# Electron affinity and minimum direct gap of films that contain tellurium

Here we compare electron affinity and minimum direct gap for 8 films that contain tellurium. The values come from calculations with WC, run in PySCF. The geometry was not relaxed here. That step used PBE beforehand.

```
crystal         crystal structure                     film  electron affinity (eV)  minimum direct gap (eV)
PbTe(110)               rock salt                    9.3 Å                     3.9                     0.98
Hg2TeSe(11-20)               P3m1                    4.6 Å                     3.6                     1.73
Cd2TeSe(11-20)               P3m1                    6.8 Å                     3.8                     1.68
Pb3TeSe2(010)                C2/m                   20.2 Å                     4.3                     0.39
GeSnTeS(010)                   Cm                    6.3 Å                     4.1                     0.93
Zn3TeSe2(110)                   –  12 Å, Te at the surface                     3.8                     1.29
Ge4SnTe4S(010)                 Cm                    4.2 Å                     3.9                     1.00
Ge2TeS(010)                    Cm                    4.0 Å                     3.9                     1.24
```

In most cases, the electron affinity is smaller when the minimum direct gap is larger. This is a tendency, not a law. Minimum direct gap spans from 0.39 eV for Pb3TeSe2(010) to 1.73 eV for Hg2TeSe(11-20). So Hg2TeSe(11-20) has the largest minimum direct gap and Pb3TeSe2(010) the smallest minimum direct gap.